I ran PBEsol calculations in VASP 6.6.1 for 11 point defects in crystals that contain lead, and the table gives the resulting outward shift of the neighbours and gap between filled and empty levels.

<table>
<tr><th>crystal</th><th>crystal structure</th><th>defect</th><th>mean outward shift of neighbours (Å)</th><th>gap between filled and empty levels (eV)</th></tr>
<tr><td>SiPb6O8</td><td>P6_3mc</td><td>Si-on-Pb antisite (site 1 of 2), cell of 30 atoms</td><td>-0.20</td><td>1.35</td></tr>
<tr><td>CdPb2SeS2</td><td>P3m1</td><td>S-on-Se antisite, cell of 24 atoms</td><td>-0.05</td><td>0.58</td></tr>
<tr><td>Sn4PbTe5</td><td>I4/mmm</td><td>Sn vacancy (site 2 of 2), cell of 29 atoms</td><td>-0.02</td><td>0.00</td></tr>
<tr><td>HgPb3Te3Se</td><td>Amm2</td><td>Pb-on-Se antisite, cell of 32 atoms</td><td>0.03</td><td>0.00</td></tr>
<tr><td>SnPb3Se4</td><td>Pm-3m</td><td>Sn-on-Se antisite (next to 4 Pb and 2 Sn), cell of 32 atoms</td><td>0.04</td><td>0.00</td></tr>
<tr><td>Pb4SeS3</td><td>R-3m</td><td>Se-on-S antisite (site 1 of 2), cell of 32 atoms</td><td>0.05</td><td>0.15</td></tr>
<tr><td>SnPbSeS</td><td>R3m</td><td>Sn-on-S antisite, cell of 28 atoms</td><td>0.07</td><td>0.00</td></tr>
<tr><td>ZrTiPb2O6</td><td>P4mm</td><td>Pb vacancy (site 2 of 2), cell of 29 atoms</td><td>0.09</td><td>0.00</td></tr>
<tr><td>PbGeO3</td><td>cubic perovskite</td><td>Pb-on-Ge antisite, cell of 40 atoms</td><td>0.14</td><td>0.24</td></tr>
<tr><td>Si4Ge5Pb</td><td>I-4</td><td>Pb-on-Ge antisite (next to 4 Si), cell of 30 atoms</td><td>0.18</td><td>0.36</td></tr>
<tr><td>SiPbC2</td><td>P3m1</td><td>Pb-on-Si antisite (site 1 of 2), cell of 32 atoms</td><td>0.24</td><td>0.39</td></tr>
</table>

Comparing the outward shift of the neighbours with the gap between filled and empty levels across the table, no consistent relation emerges. Averaged over the 3 crystals that contain silicon, the gap between filled and empty levels is 0.70 eV. For the rest of the table the mean is 0.12 eV.